Calculated volume per atom and minimum direct gap of crystals that contain silicon

We report the volume per atom and minimum direct gap of 16 crystals that contain silicon, calculated at the revPBE+D3(BJ) level with CP2K 2026.2. The mean atomic mass is not a calculated result but follows from the formula.

```
crystal    structure  mean atomic mass (u)  volume per atom (Å³)  minimum direct gap (eV)
Si2PbN4           Cc                  45.6                 11.74                     1.19
SiGeSn2O8       P2/m                  38.8                 10.55                     1.10
SnSiO4            P2                  35.1                 14.18                     2.66
Si2GeSnO8       Pmmm                  31.3                  9.40                     2.06
ZnSiN2          P3m1                  30.4                 10.35                     0.86
Si2SnO6           C2                  30.1                 13.42                     3.64
SiGeO4          P321                  27.5                 16.46                     3.82
SiGeO4        P6_3mc                  27.5                 19.11                     4.05
Si2GeN4           Cc                  26.4                 10.04                     3.64
CaAlSiH         P3m1                  24.0                 16.22                     1.15
MgSiO3          C2/m                  20.1                 10.11                     4.94
Si3N4          Fd-3m                  20.0                  8.10                     3.55
Si2N2O        Cmc2_1                  20.0                 11.55                     5.50
SiO2            Ima2                  20.0                 17.43                     6.15
SiO2        I4_1/amd                  20.0                  8.58                     6.92
SiO2          rutile                  20.0                  7.82                     5.36
```

- Minimum direct gaps range from 0.86 eV for ZnSiN2 to 6.92 eV for SiO2 (I4_1/amd).
- The data show a tendency for mean atomic mass to be lower where minimum direct gap is larger.
- An exception is Si2SnO6, whose minimum direct gap of 3.64 eV exceeds that of CaAlSiH (1.15 eV), yet whose mean atomic mass (30.1 u) is higher than that of CaAlSiH (24.0 u).
- On average, minimum direct gap is 4.20 eV for the 11 crystals that contain oxygen and 2.08 eV for the rest.

Some of these crystals exist only on paper, and calculations of this type cannot tell whether all of them can be made.